Using SIESTA with PBE, we computed the gap between filled and empty levels and maximum atomic spin moment of 11 point defects in crystals that contain oxygen. The table gives the values. Structure relaxation had been done in advance, with r2SCAN.

| crystal | crystal structure | defect | gap between filled and empty levels (eV) | max. spin moment of an atom (μB) |
|---|---|---|---|---|
| ZnSnO3 | R3c | Al-doped, cell of 40 atoms | 0.0 | 0.1 |
| CaAs2O6 | P-31m | Ge-doped, cell of 27 atoms | 0.0 | 0.1 |
| Na2LiRh3O6 | C2/m | Na vacancy, cell of 35 atoms | 0.0 | 0.1 |
| Mg2HfGeO6 | R3 | Bi-doped, cell of 40 atoms | 0.2 | 0.2 |
| ScInSi2O7 | C2 | Sn-doped, cell of 44 atoms | 0.1 | 0.4 |
| Y2Sc4O9 | R3 | Sc vacancy (5-fold site), cell of 59 atoms | 0.4 | 0.5 |
| LuScSi2O7 | C2 | Cl-doped, cell of 33 atoms | 0.0 | 0.6 |
| HfO2 | I4_1/amd | Hf vacancy, cell of 29 atoms | 0.3 | 0.6 |
| MgO | wurtzite | 2.78% N | 0.6 | 0.7 |
| ZrHfGe2O8 | I-4 | Ge vacancy (site 2 of 2), cell of 23 atoms | 0.5 | 0.7 |
| SiGeO4 | C2 | Si vacancy, cell of 35 atoms | 0.4 | 0.8 |

In most cases, the crystals with the larger gap between filled and empty levels also showed the larger maximum atomic spin moment. An exception to this was found in Bi-doped Mg2HfGeO6 compared with Cl-doped LuScSi2O7: 0.2 eV against 0.0 eV for the gap between filled and empty levels, which is larger for Bi-doped Mg2HfGeO6, but 0.2 μB against 0.6 μB for the maximum atomic spin moment, which is smaller for Bi-doped Mg2HfGeO6.